This file holds density and mean nearest-neighbour distance for 14 crystals of space group P-3m1. The values come from r2SCAN+rVV10 calculations run in VASP. Note on mean atomic mass: it is derived from the formula alone.

| crystal | density (g/cm³) | mean atomic mass (u) | mean nearest-neighbour distance (Å) |
|---|---|---|---|
| ZrPtSe4 | 7.1 | 100.36 | 2.6027 |
| PtIrO4 | 10.9 | 75.22 | 2.0269 |
| HfPtSe4 | 8.1 | 114.91 | 2.5885 |
| ZnCdSe2 | 5.5 | 83.93 | 2.5489 |
| Sc4GeTe7 | 5.4 | 95.47 | 2.8865 |
| GeTeSe | 6.0 | 93.07 | 2.6716 |
| CaH2O2 | 2.3 | 14.82 | 1.2460 |
| GeSnTe4 | 6.7 | 116.96 | 2.9644 |
| Sc2Ge2O5 | 4.5 | 35.02 | 2.1948 |
| CoNi7Si4 | 7.6 | 48.51 | 2.3036 |
| HfSnSe4 | 6.6 | 102.18 | 2.6894 |
| HfPtSe2S2 | 7.4 | 99.27 | 2.5248 |
| WSeS | 8.4 | 98.29 | 2.4491 |
| BS | 2.6 | 21.44 | 1.8231 |

The largest mean nearest-neighbour distance belongs to GeSnTe4 (2.9644 Å). The smallest mean nearest-neighbour distance belongs to CaH2O2 (1.2460 Å). In most cases, the mean atomic mass is higher where the mean nearest-neighbour distance is larger. This is a tendency, not a rule.

Sc4GeTe7 is an exception. Its mean nearest-neighbour distance is larger than that of HfPtSe4 (2.8865 Å against 2.5885 Å). Yet its mean atomic mass is lower: 95.47 u against 114.91 u. Likewise, GeTeSe has a larger mean nearest-neighbour distance than HfPtSe2S2, 2.6716 Å against 2.5248 Å, but a lower mean atomic mass, 93.07 u against 99.27 u.